So what's in the table: 14 films that contain yttrium, with density of states near the Fermi level and work function for each, worked out using r2SCAN in VASP 6.6.1. For the structures, we started from ones relaxed with PBE.

```
crystal,crystal structure,film,DOS within 0.2 eV of the Fermi level (states/eV per atom),work function (eV)
YIrC2(010),Amm2,11.6 Å,0.16,4.154
Y3Al2(100),P4_2/mnm,12.4 Å,1.01,3.269
Y2C(11-20),R-3m,7.2 Å,0.74,2.807
YGa2(11-20),–,"13 Å, Ga at the surface",0.54,4.423
YB6(111),Pm-3m,9.5 Å,0.07,4.332
YAs(001),–,"12 Å, Y at the surface",0.05,3.934
YMg(110),CsCl type,16.1 Å,1.25,3.669
YTiSi(100),P4/nmm,4.0 Å,0.56,3.169
Li2Y3Ga4(11-20),–,"13 Å, Li at the surface",0.73,3.680
YMgTl(10-10),P-62m,13.1 Å,0.59,3.501
YAlNi(10-10),P-62m,12.1 Å,0.77,3.009
LiYGa4(11-20),P-6m2,4.4 Å,0.63,4.133
YB12(001),Fm-3m,11.2 Å,0.16,5.345
CeY2Sn9(111),–,"8 Å, Y at the surface",0.70,4.046
```

Of all the crystals listed, YB12(001) comes out with the largest work function, 5.345 eV, while Y2C(11-20) has the smallest, 2.807 eV. Crystals with a larger work function mostly have a lower density of states near the Fermi level. It doesn't hold for YGa2(11-20) compared with YAs(001). Its work function is larger (4.423 eV against 3.934 eV), yet its density of states near the Fermi level, at 0.54 states/eV per atom, is higher than that of YAs(001), at 0.05 states/eV per atom. Compare Li2Y3Ga4(11-20) with YTiSi(100) as well: Li2Y3Ga4(11-20) has a larger work function, 3.680 eV against 3.169 eV, and still its density of states near the Fermi level of 0.73 states/eV per atom is higher than the 0.56 states/eV per atom we get for YTiSi(100). The work function of YMg(110) is 3.669 eV, that of Li2Y3Ga4(11-20) is 3.680 eV, so hardly any difference. Their density of states near the Fermi level, though, is 1.25 states/eV per atom versus 0.73 states/eV per atom.